### Computed mean nearest-neighbour distance and surface energy for films with (001) faces that contain nitrogen

The table below lists the mean nearest-neighbour distance and surface energy of 8 films with (001) faces that contain nitrogen, calculated with LDA in CP2K 2026.2.

```
crystal	crystal structure	film	mean nearest-neighbour distance (Å)	surface energy (J/m²)
InN(001)	rock salt	9.3 Å	2.2931	1.04
ScInN2(001)	I4_1/amd	9.1 Å	2.1909	1.23
Ti2N(001)	rutile	6.0 Å	1.9517	3.24
ZrN(001)	rock salt	9.1 Å	2.1889	1.87
AlN(001)	rock salt	10.1 Å	1.9927	1.67
TiN(001)	rock salt	4.2 Å	2.0222	1.85
Sc2InN3(001)	Immm	9.6 Å	2.1244	2.95
AlGaInN3(001)	P2_1	9.8 Å	1.8858	2.19
```

A crystal with a larger mean nearest-neighbour distance usually has a lower surface energy, with some exceptions. ZrN(001) and AlN(001) run against this tendency. ZrN(001) has the larger mean nearest-neighbour distance of the two (2.1889 Å and 1.9927 Å), while its surface energy is higher (1.87 J/m² and 1.67 J/m²). Among these crystals, Ti2N(001) has the highest surface energy, at 3.24 J/m², and InN(001) the lowest, at 1.04 J/m².